Films with (100) faces that contain oxygen and their calculated maximum atomic spin moment and density of states near the Fermi level

For 8 films with (100) faces that contain oxygen we calculated the maximum atomic spin moment and density of states near the Fermi level with r2SCAN, using the unnamed plane-wave code, and the results are collected in the table below. Each structure was first relaxed with PBE, and these calculations started from the result.

| crystal | crystal structure | film | max. spin moment of an atom (μB) | DOS within 0.2 eV of the Fermi level (states/eV per atom) |
|---|---|---|---|---|
| BaSrCuO3(100) | Pmmn | 7.4 Å | 0.15 | 0.198 |
| TiNbO4(100) | P-42_1m | 4.8 Å | 0.36 | 0.331 |
| LiLaVO4(100) | P4/nmm | 5.7 Å | 0.77 | 0.244 |
| TiVO4(100) | Pmn2_1 | 8.7 Å | 0.92 | 0.164 |
| V2SO3(100) | – | 9 Å, S at the surface | 1.17 | 0.277 |
| V2SeO3(100) | – | 9 Å, Se at the surface | 1.21 | 0.303 |
| VO2(100) | P4_2/mnm | 6.9 Å | 1.25 | 0.369 |
| VTeO(100) | Cmmm | 12.8 Å | 1.64 | 0.514 |

There is a general tendency for the density of states near the Fermi level to be higher where the maximum atomic spin moment is larger. TiVO4(100) and TiNbO4(100) go against this tendency: with a maximum atomic spin moment of 0.92 μB, TiVO4(100) exceeds TiNbO4(100) (0.36 μB) in this respect, yet its density of states near the Fermi level, 0.164 states/eV per atom, is lower than that of TiNbO4(100), 0.331 states/eV per atom. The largest maximum atomic spin moment in the table belongs to VTeO(100), at 1.64 μB, while BaSrCuO3(100) has the smallest, at 0.15 μB.